The table below lists the Young's modulus and mean nearest-neighbour distance of 15 crystals of space group I4/mmm, all calculated with PET-OMat-S in UPET 0.3.1.

<table>
<tr><th>crystal</th><th>Young's modulus (GPa)</th><th>mean nearest-neighbour distance (Å)</th></tr>
<tr><td>Sc2AlN3</td><td>365.27</td><td>2.100</td></tr>
<tr><td>BaMnBiP</td><td>43.20</td><td>2.842</td></tr>
<tr><td>Zr3CN2</td><td>369.76</td><td>2.305</td></tr>
<tr><td>Co2Ni</td><td>241.91</td><td>2.462</td></tr>
<tr><td>AlGaFe4Co6</td><td>216.07</td><td>2.456</td></tr>
<tr><td>SrLaBi</td><td>48.70</td><td>3.483</td></tr>
<tr><td>Hf4CN2</td><td>305.57</td><td>2.242</td></tr>
<tr><td>SrVP2</td><td>109.78</td><td>2.646</td></tr>
<tr><td>Ca4Bi2O</td><td>70.54</td><td>2.728</td></tr>
<tr><td>YScPb</td><td>83.30</td><td>3.145</td></tr>
<tr><td>Sc2TiS4Cl2</td><td>55.94</td><td>2.427</td></tr>
<tr><td>Ti2Nb2CN3</td><td>387.30</td><td>2.159</td></tr>
<tr><td>YSc4N5</td><td>334.63</td><td>2.232</td></tr>
<tr><td>Zr2Hf3N5</td><td>336.78</td><td>2.255</td></tr>
<tr><td>Al2CoCu</td><td>173.23</td><td>2.490</td></tr>
</table>

As a rule, though not always, a crystal with a higher Young's modulus has a smaller mean nearest-neighbour distance. Zr3CN2 and YSc4N5 go against this trend. Zr3CN2 has the higher Young's modulus of the two (369.76 GPa against 334.63 GPa), yet its mean nearest-neighbour distance, 2.305 Å, is larger than that of YSc4N5, 2.232 Å. These results say nothing about whether all of the crystals can be made. A number of them exist only on paper.